Films that contain lithium: surface energy and mean nearest-neighbour distance

Please find below the surface energy and mean nearest-neighbour distance of 19 films that contain lithium, which I calculated with SevenNet-0 in SevenNet.

| crystal | crystal structure | film | surface energy (J/m²) | mean nearest-neighbour distance (Å) |
|---|---|---|---|---|
| Li2SO4(100) | P2_1/c | 8.1 Å | 0.3 | 1.6197 |
| Li2AgF6(100) | P4_2/mnm | 4.7 Å | 0.3 | 1.9410 |
| Li2F(11-20) | CdI2 type | 4.3 Å | 0.3 | 1.8922 |
| Li4Mg(100) | C2/m | 13.7 Å | 0.4 | 2.8706 |
| LiAlS2(11-20) | R3m | 5.6 Å | 0.4 | 2.2354 |
| LiMgSn(110) | half-Heusler | 6.7 Å | 0.4 | 2.7219 |
| Li6SbAs(10-10) | R-3m | 6.5 Å | 0.5 | 2.5422 |
| Li2GaAu(110) | F-43m | 4.4 Å | 0.5 | 2.6125 |
| LiAg(110) | CsCl type | 4.4 Å | 0.6 | 2.7152 |
| Li2Mg3Au(10-10) | P-3m1 | 12.0 Å | 0.6 | 2.8053 |
| LiYGa4(11-20) | P-6m2 | 8.7 Å | 0.8 | 2.6999 |
| LiOsO3(11-20) | R3c | 5.0 Å | 0.9 | 1.8827 |
| LiNbO3(11-20) | R3c | 7.7 Å | 0.9 | 1.8976 |
| LiPt2Sn(10-10) | P6_3/mmc | 11.7 Å | 1.0 | 2.6584 |
| LiRh2As(110) | Heusler | 8.3 Å | 1.1 | 2.5185 |
| LiTaO3(11-20) | R3c | 7.7 Å | 1.2 | 1.9100 |
| LiYO2(010) | P2_1/c | 9.1 Å | 1.3 | 1.9808 |
| Li2AlGaO4(010) | C2/m | 5.7 Å | 1.5 | 1.8811 |
| Li2ZrO3(010) | C2/c | 13.6 Å | 2.1 | 2.0341 |

Across these crystals, the mean nearest-neighbour distance and the surface energy vary without any clear relation to each other. The mean surface energy is 1.2 J/m² for the 7 crystals that contain oxygen, against 0.6 J/m² for the rest.